## Computed minimum optical phonon frequency and elastic constant C11 for crystals of space group P4/mmm

The table below lists the minimum optical phonon frequency and elastic constant C11 of 12 crystals of space group P4/mmm. All values were calculated with SevenNet-l3i5 in SevenNet 0.13.0.

```
crystal,min. optical phonon at Γ (cm⁻¹),C11 (GPa)
TaCo2Ru,66.48,316.4
Sr2MnAlO6,109.05,231.9
MnFeNi6,126.57,312.4
RbKZn2F6,88.64,118.4
Nb4TlO5F,30.88,351.9
InAgO,-175.65,51.2
HfVCN,-124.38,525.4
CdPbSeS,-87.19,87.7
YInP2,20.32,124.2
ZrAl6W,100.59,166.4
Al2Ni9Ge,97.25,255.3
Ba2TaCoO6,-75.25,243.8
```

The minimum optical phonon frequency was highest for MnFeNi6, at 126.57 cm⁻¹, and lowest for InAgO, at -175.65 cm⁻¹. The elastic constant C11 did not follow the minimum optical phonon frequency in any recognizable way among these crystals. Averaged over the 3 crystals that contain aluminium, the minimum optical phonon frequency was 102.30 cm⁻¹, compared with -14.40 cm⁻¹ for the remaining crystals.

Where a frequency in the table appeared as a negative number, it stood for an imaginary frequency, and the structure was therefore not stable in that form.